For 13 crystals that contain silver, density of states near the Fermi level, Fermi velocity and volume per atom were calculated with LDA using VASP and are tabulated below. The mean atomic mass is not calculated but follows from the formula.

| crystal | mean atomic mass (u) | DOS within 0.2 eV of the Fermi level (states/eV per atom) | mean Fermi velocity (×10⁵ m/s) | volume per atom (Å³) |
|---|---|---|---|---|
| CoCuAg (I4mm) | 77 | 1.087 | 2.837 | 12.438 |
| V3Ag (Cu3Au type) | 65 | 1.599 | 2.542 | 13.575 |
| AgRu (P4/mmm) | 104 | 1.304 | 3.912 | 14.566 |
| AgRh (P3m1) | 105 | 1.022 | 3.491 | 14.587 |
| AgPt3 (Cu3Au type) | 173 | 0.849 | 4.422 | 15.041 |
| TiGa2Ag (P4/mmm) | 74 | 0.430 | 4.892 | 15.077 |
| TaAgIrMo (Pmm2) | 144 | 0.742 | 3.657 | 15.332 |
| AgMo (Cmmm) | 102 | 0.669 | 5.764 | 15.346 |
| AgMo (P4/mmm) | 102 | 0.644 | 6.126 | 15.376 |
| Li2AgSb (Heusler) | 61 | 0.286 | 6.795 | 16.148 |
| Ag3Sn (Fm-3m) | 111 | 0.218 | 11.706 | 17.712 |
| Ag3Sb (Cu3Au type) | 111 | 0.282 | 10.707 | 17.969 |
| CoAgSb2 (P-3m1) | 103 | 0.644 | 4.735 | 18.968 |

The highest Fermi velocity belongs to Ag3Sn, at 11.706 ×10⁵ m/s. The lowest Fermi velocity belongs to V3Ag, at 2.542 ×10⁵ m/s. As the density of states near the Fermi level rises, the Fermi velocity mostly falls. AgRu is an exception: its density of states near the Fermi level is higher than that of AgRh (1.304 states/eV per atom against 1.022 states/eV per atom), yet its Fermi velocity is higher (3.912 ×10⁵ m/s against 3.491 ×10⁵ m/s). The 3 crystals that contain antimony have a mean Fermi velocity of 7.412 ×10⁵ m/s, the others one of 4.935 ×10⁵ m/s.